This table covers 10 crystals of space group P2_1/m that contain nickel. Listed are formation energies, calculated at the PBEsol level with Quantum ESPRESSO. The mean atomic mass is not a calculated result. It follows from the formula.

\begin{tabular}{lrr}
\hline
crystal & mean atomic mass (u) & formation energy (eV/atom) \\
\hline
NiCu2Sn & 76 & -0.0880 \\
Al3Ni & 35 & -0.2371 \\
ZrTi2FeNi2 & 60 & -0.3847 \\
TiNi & 53 & -0.4084 \\
NiPdGe2 & 78 & -0.4233 \\
NiPtGe2 & 100 & -0.4434 \\
CoNiPd2Si4 & 55 & -0.5227 \\
NiPdSi2 & 55 & -0.5612 \\
Al3CoNi2 & 43 & -0.6207 \\
NiPt3Si4 & 95 & -0.6885 \\
\hline
\end{tabular}

At the top of the formation energy range is NiCu2Sn with −0.0880 eV/atom. At the bottom is NiPt3Si4 with −0.6885 eV/atom. Formation energy does not follow mean atomic mass in any clear way across this table. Mean formation energy is −0.5908 eV/atom for the 3 crystals that contain silicon and −0.3722 eV/atom for the rest.